Below are density, mean nearest-neighbour distance and formation energy for 9 crystals that contain cobalt. These are calculated values, obtained with PET-OMat-S in UPET.

| crystal | structure | density (g/cm³) | mean nearest-neighbour distance (Å) | formation energy (eV/atom) |
|---|---|---|---|---|
| Hf2CoRu3Si4 | C222 | 9.184 | 2.45 | -0.705 |
| CoPd4PtSi2Ge | Pm | 10.358 | 2.45 | -0.503 |
| CoNi3Si4 | Pmc2_1 | 6.001 | 2.28 | -0.500 |
| Ta2Co4Si3Ge | Amm2 | 9.582 | 2.33 | -0.387 |
| Mn5Co4Pd | P4/mmm | 8.315 | 2.50 | -0.071 |
| FeCo3Pt2 | P3m1 | 13.444 | 2.53 | 0.022 |
| Co3Ir | P4/mmm | 12.878 | 2.50 | 0.059 |
| CoNi4Pd5 | P-6m2 | 10.295 | 2.63 | 0.084 |
| AlCo2Ag | Heusler | 8.066 | 2.57 | 0.084 |

The mean formation energy is -0.524 eV/atom for crystals that contain silicon, of which there are 4. For the rest it is 0.036 eV/atom. A higher formation energy tends to go with a larger mean nearest-neighbour distance. This is a tendency, not a strict rule. Compare CoNi3Si4 with Hf2CoRu3Si4. The formation energy is -0.500 eV/atom for CoNi3Si4 and -0.705 eV/atom for Hf2CoRu3Si4. The mean nearest-neighbour distance is 2.28 Å for CoNi3Si4 and 2.45 Å for Hf2CoRu3Si4, so CoNi3Si4 has the smaller mean nearest-neighbour distance despite its higher formation energy.